# Calculated change in volume per atom and distance to the site's neighbours for point defects in crystals that contain zirconium

The table below lists the change in volume per atom and distance to the site's neighbours of 8 point defects in crystals that contain zirconium, all calculated with SevenNet-l3i5 in SevenNet 0.13.0.

| crystal | crystal structure | defect | change in volume (%) | mean distance to neighbours (Å) |
|---|---|---|---|---|
| BaZrO3 | cubic perovskite | 4.76% N | 0.543 | 2.13 |
| ZrO2 | Pnma | Hf-doped, cell of 24 atoms | −0.655 | 2.04 |
| ZrSn3S8 | R-3m | Cl-doped, cell of 48 atoms | 0.631 | 2.80 |
| Sr2ZrTiO6 | I4/m | Cl-doped, cell of 30 atoms | 4.076 | 2.50 |
| ZrV2 | cubic Laves | W-doped, cell of 24 atoms | −1.553 | 2.99 |
| ZrNi3 | P6_3/mmc | 25% Hf | −0.511 | 2.67 |
| ZrPtSi | half-Heusler | Lu-doped, cell of 24 atoms | 0.481 | 2.70 |
| Li2ZrWO6 | R3 | 8.33% N | 1.142 | 2.19 |

Looking at the distance to the site's neighbours, the two ends are W-doped ZrV2 (2.99 Å) and Hf-doped ZrO2 (2.04 Å). We looked for a link between the change in volume per atom and the distance to the site's neighbours, but in this table there is no clear one. The 4 crystals that contain oxygen have a mean distance to the site's neighbours of 2.21 Å, compared with 2.79 Å for the others.